This table holds change in volume per atom and distance to the site's neighbours of 13 point defects in crystals that contain aluminium, each computed with PBEsol using GPAW.

```
crystal      crystal structure                                                                defect  change in volume (%)  mean distance to neighbours (Å)
Al4Cu                   I4/mmm                                            Ge-doped, cell of 25 atoms                 0.427                            2.865
Al2CO                    P-6m2                                            Sn-doped, cell of 32 atoms                 5.927                            2.168
AlGa4As5                  Imm2                                            Sn-doped, cell of 30 atoms                 2.626                            2.631
Ta3Al2W3                   R32                                                                25% Si                -1.023                            2.797
Ti3Al                 P6_3/mmc                                            Fe-doped, cell of 24 atoms                -1.070                            2.792
Al4C3                     R-3m  Si-doped, −1.5% biaxial strain in the (0001) plane, cell of 28 atoms                 3.536                            2.210
Al2InAsP2                 P3m1                                                              12.5% Se                 1.231                            2.624
TiNbAlC                  P-3m1                                                                 25% V                -2.330                            2.039
Al4B2Sb3As3               P3m1                                            Te-doped, cell of 36 atoms                 0.127                            2.657
AlGa3Sb2As2              P-4m2                                            Be-doped, cell of 32 atoms                -1.991                            2.420
LaYAl2O6                   R32                                            Sn-doped, cell of 40 atoms                 4.164                            2.132
Al                         fcc                                                               3.7% Cd                 1.347                            2.883
AlInP2                     R3m                                                              14.3% Sn                 2.002                            2.616
```

The change in volume per atom ranges from -2.330 % for TiNbAlC with 25% V to 5.927 % for Sn-doped Al2CO. Across these entries the change in volume per atom and the distance to the site's neighbours vary without a clear pattern between them.